For 8 films with (101) faces, we collect here the density of states near the Fermi level and work function as calculated with r2SCAN+SOC using the unnamed code. The crystal structures had been relaxed beforehand with r2SCAN.

```
crystal        crystal structure    film  DOS within 0.2 eV of the Fermi level (states/eV per atom)  work function (eV)
Th2Ag(101)                I4/mcm  11.3 Å                                                      1.264                3.27
Zr2Rh(101)                I4/mcm   8.4 Å                                                      1.152                3.68
Th2Al(101)                I4/mcm  13.5 Å                                                      1.079                3.17
TiNb2Mo3(101)             P4/mmm  12.0 Å                                                      1.033                3.63
V4W3(101)                 I4/mmm   9.1 Å                                                      0.995                3.99
Ni4Mo(101)                  I4/m  11.9 Å                                                      0.965                4.75
WMo8(101)                 I4/mmm   8.9 Å                                                      0.814                3.84
Ti2MoGe2(101)             P4/mbm  12.3 Å                                                      0.587                4.00
```

- Of all entries, Th2Ag(101) shows the highest density of states near the Fermi level, 1.264 states/eV per atom, and Ti2MoGe2(101) the lowest, 0.587 states/eV per atom.
- Broadly, crystals with a larger work function tend to have a lower density of states near the Fermi level.
- Still, there are departures from the trend, such as Th2Ag(101) and Th2Al(101). Here Th2Ag(101) has the larger work function, at 3.27 eV against 3.17 eV, while its density of states near the Fermi level is higher, at 1.264 states/eV per atom against 1.079 states/eV per atom.
- Splitting the table helps here: the 4 crystals that contain molybdenum average 0.850 states/eV per atom in density of states near the Fermi level, the remaining ones 1.123 states/eV per atom.
- Although V4W3(101) and Ti2MoGe2(101) are almost identical in work function (3.99 eV versus 4.00 eV), they differ noticeably in density of states near the Fermi level (0.995 states/eV per atom versus 0.587 states/eV per atom).